The table lists the band gaps of 12 crystals that contain phosphorus, calculated with r2SCANh in VASP 6.6.1. All values refer to crystal structures that had been relaxed with r2SCAN in an earlier step. The mean atomic mass is not a result of the calculations but follows directly from the chemical formula.

| crystal | band gap (eV) | mean atomic mass (u) |
|---|---|---|
| NaZnP (P4/nmm) | 1.831 | 39.78 |
| Ta2AsPO10 (C2) | 5.009 | 44.84 |
| AlGa4InP6 (P3m1) | 1.916 | 50.54 |
| KCdP (P4/nmm) | 1.485 | 60.83 |
| CdSiAsP (I2_12_12_1) | 1.960 | 61.60 |
| AlGa3InAs4P (Cm) | 1.517 | 68.16 |
| AlGa2In2As4P (Cm) | 1.351 | 72.67 |
| RbCdP (P4/nmm) | 1.385 | 76.28 |
| Zn2Sn2SbAsP2 (P1) | 0.980 | 78.35 |
| Ta3Nb3AsP5 (Cm) | 0.000 | 87.61 |
| CsCdP (P4/nmm) | 1.182 | 92.10 |
| In4BiP3 (P-43m) | 0.336 | 95.15 |

A higher mean atomic mass is, for most entries, accompanied by a smaller band gap. The trend does not hold for CdSiAsP and NaZnP. Although the mean atomic mass of CdSiAsP, 61.60 u, is higher than that of NaZnP, 39.78 u, the band gap of CdSiAsP (1.960 eV) is larger than that of NaZnP (1.831 eV). Calculations such as these cannot establish that every crystal listed can be made. Some of them exist only on paper.